**Worked example: transverse speed of sound, density and Poisson's ratio of crystals that contain antimony**

The table below lists the transverse speed of sound, density and Poisson's ratio of 16 crystals that contain antimony, all calculated with GFN1-xTB in tblite 0.8.0.

```
crystal       structure  transverse speed of sound (km/s)  density (g/cm³)  Poisson's ratio
B4SbAsP2           Pmm2                             4.957              4.7           0.1882
Al4SbAsP2           I-4                             3.024              3.4           0.3074
Al2Ga2SbAsP2        P-4                             2.756              4.1           0.2926
Al2Ga2SbAsP2         Pm                             2.750              4.0           0.2993
Al2Ga2SbAsP2         C2                             2.748              4.1           0.3029
AlGa3SbP3          Pmm2                             2.742              4.0           0.3070
Al2Ga2SbAs2P         P2                             2.469              4.4           0.3167
Ga4SbAs2P            Pm                             2.422              4.9           0.2929
AlGa3SbAs2P          Cm                             2.410              4.6           0.3084
Ga5SbAs2P2          R3m                             2.399              4.7           0.3071
Al3GaSbAs3          R3m                             2.354              4.5           0.2890
Ga6SbAs5             Cm                             2.352              5.1           0.2845
AlGa3SbAs3          R3m                             2.184              4.9           0.3221
Ga5InSbAs5         P3m1                             2.160              5.3           0.3144
Al2Ga4SbAs5        P3m1                             2.007              4.8           0.3535
In6SbAs4P            Cm                             1.585              5.5           0.3649
```

If we sort by transverse speed of sound, B4SbAsP2 comes out on top with 4.957 km/s and In6SbAs4P ends up last with 1.585 km/s. Comparing the columns, crystals with a higher density mostly have a lower transverse speed of sound. A departure from this is found for B4SbAsP2 and AlGa3SbP3. Although the density of B4SbAsP2 is higher (4.7 g/cm³ versus 4.0 g/cm³), its transverse speed of sound is higher (4.957 km/s versus 2.742 km/s). Splitting the table helps here. The 13 crystals that contain gallium average 2.443 km/s in transverse speed of sound, while the rest average 3.189 km/s.